## Point defects in crystals that contain iridium: outward shift of the neighbours, density of states near the Fermi level and maximum shift of a host atom

The table lists outward shift of the neighbours, density of states near the Fermi level and maximum shift of a host atom for 6 point defects in crystals that contain iridium, calculated with r2SCAN+rVV10 in the unnamed code.

| crystal | crystal structure | defect | mean outward shift of neighbours (Å) | DOS within 0.4 eV of the Fermi level (states/eV per atom) | max. shift of a host atom (Å) |
|---|---|---|---|---|---|
| Cu6RhIr | P-6m2 | Rh-on-Cu antisite (site 1 of 2), cell of 24 atoms | 0.02 | 0.837 | 0.044 |
| VIr3 | Cu3Au type | Ir-on-V antisite, cell of 32 atoms | 0.02 | 0.664 | 0.017 |
| Ti2Al2NiCu2Ir | P-4m2 | Ni-on-Cu antisite (site 2 of 2), cell of 32 atoms | -0.01 | 0.553 | 0.039 |
| Al4CoIr2 | R-3m | Ir-on-Al antisite (13-fold site), cell of 28 atoms | 0.01 | 0.540 | 0.101 |
| LaIr3B2 | P6/mmm | B vacancy, cell of 35 atoms | 0.08 | 0.364 | 0.141 |
| YIr2Si2 | I4/mmm | Si-on-Ir antisite, cell of 25 atoms | 0.05 | 0.321 | 0.055 |

Crystals with a higher density of states near the Fermi level mostly have a smaller maximum shift of a host atom, with some exceptions. The Rh-on-Cu antisite in Cu6RhIr and the Ir-on-V antisite in VIr3 go against this: the Rh-on-Cu antisite in Cu6RhIr has the higher density of states near the Fermi level (0.837 states/eV per atom against 0.664 states/eV per atom) but the larger maximum shift of a host atom (0.044 Å against 0.017 Å). Maximum shift of a host atom spans from 0.017 Å for the Ir-on-V antisite in VIr3 to 0.141 Å for the B vacancy in LaIr3B2.